### Results for films with (110) faces: mean nearest-neighbour distance and surface energy

Here we turn to 10 films with (110) faces. Their mean nearest-neighbour distance and surface energy, as listed in the table, come from calculations with CHGNet 0.3.0 performed in the chgnet package.

| crystal | crystal structure | film | mean nearest-neighbour distance (Å) | surface energy (J/m²) |
|---|---|---|---|---|
| GdVO4(110) | I4_1/amd | 10.3 Å | 1.834 | 0.56 |
| ScN(110) | rock salt | 16.0 Å | 2.176 | 1.51 |
| NaLaO2(110) | I4_1/amd | 8.5 Å | 2.314 | 0.93 |
| Co(110) | fcc | 4.9 Å | 2.375 | 1.74 |
| TlCuSe2(110) | I-42d | 4.1 Å | 2.422 | 0.15 |
| Al3Co(110) | P4/mmm | 7.8 Å | 2.515 | 0.90 |
| InP(110) | zinc blende | 12.6 Å | 2.528 | 0.20 |
| FePd(110) | P4/mmm | 9.4 Å | 2.576 | 0.89 |
| Pd(110) | fcc | 4.2 Å | 2.662 | 1.30 |
| Ti(110) | fcc | 14.3 Å | 2.777 | 0.99 |

No clear relation between surface energy and mean nearest-neighbour distance emerges from this table.